For 8 crystals of space group Pmn2_1, the mean nearest-neighbour distance and effective hole mass were calculated with r2SCAN+rVV10, using VASP 6.6.1, and are listed in the table.

| crystal | mean nearest-neighbour distance (Å) | hole mass (mₑ) |
|---|---|---|
| Ge2SeS | 2.48 | 0.4 |
| WMoO6 | 1.78 | 1.7 |
| GeSnSe2 | 2.66 | 0.3 |
| AlHO2 | 1.35 | 1.2 |
| Ge2TeSe | 2.64 | 0.2 |
| Sn2TeSe | 2.85 | 0.2 |
| SnO | 2.12 | 0.7 |
| InHO2 | 1.43 | 1.1 |

Crystals with a larger mean nearest-neighbour distance tend to have a smaller effective hole mass. Compare WMoO6 with AlHO2: the mean nearest-neighbour distance is 1.78 Å for WMoO6 and 1.35 Å for AlHO2, so WMoO6 has the larger mean nearest-neighbour distance. Its effective hole mass, however, is larger, 1.7 mₑ against 1.2 mₑ. Of all entries, AlHO2 shows the smallest mean nearest-neighbour distance, 1.35 Å, while Sn2TeSe shows the largest, 2.85 Å.